Density, formation energy and volume per atom across crystals that contain titanium

I calculated the density, formation energy and volume per atom for 17 crystals that contain titanium with SevenNet-0+D3(BJ), using SevenNet, and put the results in the table below.

| crystal | structure | density (g/cm³) | formation energy (eV/atom) | volume per atom (Å³) |
|---|---|---|---|---|
| TiSi2O6 | C2 | 2.5 | -2.896 | 14.709 |
| ZrHf2TiCl16 | P1 | 3.4 | -1.929 | 26.064 |
| ZrTiN2Cl2 | Pmm2 | 3.6 | -1.734 | 18.184 |
| MgTi2O5 | Cmcm | 3.6 | -3.070 | 11.458 |
| TiO2 | rutile | 4.2 | -3.093 | 10.505 |
| Zr2HfTiS8 | I-42m | 4.7 | -1.471 | 19.640 |
| BaSrCa2Ti4O12 | I4/mmm | 4.8 | -3.226 | 11.992 |
| HfTiN2Cl2 | Pmm2 | 5.0 | -1.817 | 17.836 |
| NaCeTi2O6 | Fm-3m | 5.1 | -3.044 | 11.560 |
| ZrHfTi2O8 | C222 | 5.3 | -3.264 | 12.982 |
| TiNiSi | half-Heusler | 5.3 | -0.742 | 13.968 |
| Zr2HfTiO8 | P2 | 5.4 | -3.343 | 13.754 |
| ZrTiO4 | R-3m | 5.5 | -3.149 | 10.228 |
| BaSrTi2O6 | I4mm | 5.5 | -3.242 | 12.564 |
| Sr2TiSnO6 | P4/mmm | 5.7 | -2.812 | 12.828 |
| Ba3ZrTi2O9 | P-3m1 | 6.1 | -3.264 | 13.579 |
| Hf3TiSe8 | P1 | 7.8 | -1.194 | 21.601 |

In this set, knowing the formation energy doesn't tell you much about the density. The 3 crystals that contain chlorine have a mean density of 4.0 g/cm³. The rest come to 5.1 g/cm³. Hf3TiSe8 has the highest density in the table (7.8 g/cm³), and TiSi2O6 has the lowest density (2.5 g/cm³).